Crystals of space group R3 that contain oxygen: longitudinal speed of sound, elastic constant C33, density and volume per atom

Table entries give the longitudinal speed of sound, elastic constant C33, density and volume per atom for 13 crystals of space group R3 that contain oxygen. These values come from MACE-MPA-0 calculations carried out in MACE 0.3.16. Calculations of this kind do not show whether all of these crystals can be made. Some of them exist only on paper.

```json
[
  {"crystal": "SrHfFe2O6", "longitudinal speed of sound (km/s)": 5.8, "C33 (GPa)": 183.63, "density (g/cm³)": 6.401, "volume per atom (Å³)": 12.291},
  {"crystal": "Sc2FeBiO6", "longitudinal speed of sound (km/s)": 6.3, "C33 (GPa)": 210.73, "density (g/cm³)": 5.853, "volume per atom (Å³)": 12.788},
  {"crystal": "LuY3O6", "longitudinal speed of sound (km/s)": 6.1, "C33 (GPa)": 183.49, "density (g/cm³)": 6.121, "volume per atom (Å³)": 14.586},
  {"crystal": "LiPb2BiO6", "longitudinal speed of sound (km/s)": 3.9, "C33 (GPa)": 116.05, "density (g/cm³)": 8.351, "volume per atom (Å³)": 14.443},
  {"crystal": "LuScAl2O6", "longitudinal speed of sound (km/s)": 7.3, "C33 (GPa)": 320.26, "density (g/cm³)": 5.776, "volume per atom (Å³)": 10.634},
  {"crystal": "Na2Li2TaNb3O12", "longitudinal speed of sound (km/s)": 5.6, "C33 (GPa)": 187.54, "density (g/cm³)": 4.964, "volume per atom (Å³)": 11.900},
  {"crystal": "Mg2Zn2Ge3SnO12", "longitudinal speed of sound (km/s)": 6.7, "C33 (GPa)": 238.53, "density (g/cm³)": 5.541, "volume per atom (Å³)": 10.608},
  {"crystal": "ZnSiBi2O6", "longitudinal speed of sound (km/s)": 3.9, "C33 (GPa)": 135.39, "density (g/cm³)": 8.415, "volume per atom (Å³)": 11.987},
  {"crystal": "LuAl3O6", "longitudinal speed of sound (km/s)": 7.4, "C33 (GPa)": 303.04, "density (g/cm³)": 5.992, "volume per atom (Å³)": 9.752},
  {"crystal": "BaCdSn2O6", "longitudinal speed of sound (km/s)": 4.7, "C33 (GPa)": 125.19, "density (g/cm³)": 6.448, "volume per atom (Å³)": 15.017},
  {"crystal": "Hf2FeCuO6", "longitudinal speed of sound (km/s)": 5.1, "C33 (GPa)": 195.81, "density (g/cm³)": 7.956, "volume per atom (Å³)": 11.946},
  {"crystal": "Na3TaH6O7", "longitudinal speed of sound (km/s)": 4.2, "C33 (GPa)": 86.87, "density (g/cm³)": 3.456, "volume per atom (Å³)": 10.400},
  {"crystal": "LaYAl2O6", "longitudinal speed of sound (km/s)": 6.8, "C33 (GPa)": 266.53, "density (g/cm³)": 5.210, "volume per atom (Å³)": 12.041}
]
```

The elastic constant C33 ranges from 86.87 GPa for Na3TaH6O7 to 320.26 GPa for LuScAl2O6. The table shows a tendency for the elastic constant C33 to grow as the longitudinal speed of sound grows. The tendency does not hold for LuY3O6 and Hf2FeCuO6. Of the two, LuY3O6 has the higher longitudinal speed of sound, at 6.1 km/s compared with 5.1 km/s. Its elastic constant C33, however, is lower: 183.49 GPa compared with 195.81 GPa.